Table of gap between filled and empty levels and maximum atomic spin moment for point defects in crystals that contain silicon

This section reports the gap between filled and empty levels and maximum atomic spin moment of 9 point defects in crystals that contain silicon. The values were calculated with VASP, using HSE06+D3(BJ). All structures were relaxed beforehand with r2SCAN, and these geometries were kept for the present calculations.

| crystal | crystal structure | defect | gap between filled and empty levels (eV) | max. spin moment of an atom (μB) |
|---|---|---|---|---|
| Al2SiO5 | Pnma | Al vacancy (4-fold site), cell of 31 atoms | 2.4 | 0.7 |
| MgZnSiO4 | Imma | In-doped, cell of 56 atoms | 0.0 | 0.1 |
| MgSiAs2 | I-42d | As vacancy, cell of 31 atoms | 0.3 | 0.1 |
| Mg3ZnSi4N8 | P1 | 6.25% O | 0.8 | 0.2 |
| SiGe5N8 | Pm | 10% In | 0.7 | 0.5 |
| Si3Ge3N8 | C2 | Bi-doped, cell of 28 atoms | 0.8 | 0.2 |
| Si3SnC4 | P-43m | Ga-doped, cell of 64 atoms | 0.1 | 0.0 |
| SiC | zinc blende | In-doped, cell of 32 atoms | 0.0 | 0.1 |
| SnSiO4 | Cmmm | Sn vacancy, cell of 23 atoms | 0.2 | 0.4 |

A broad positive relation between maximum atomic spin moment and gap between filled and empty levels is observed: a larger maximum atomic spin moment mostly goes with a larger gap between filled and empty levels. A counterexample is In-doped MgZnSiO4, whose maximum atomic spin moment (0.1 μB) is larger than that of Ga-doped Si3SnC4 (0.0 μB) but whose gap between filled and empty levels (0.0 eV) is smaller than the value for Ga-doped Si3SnC4 (0.1 eV).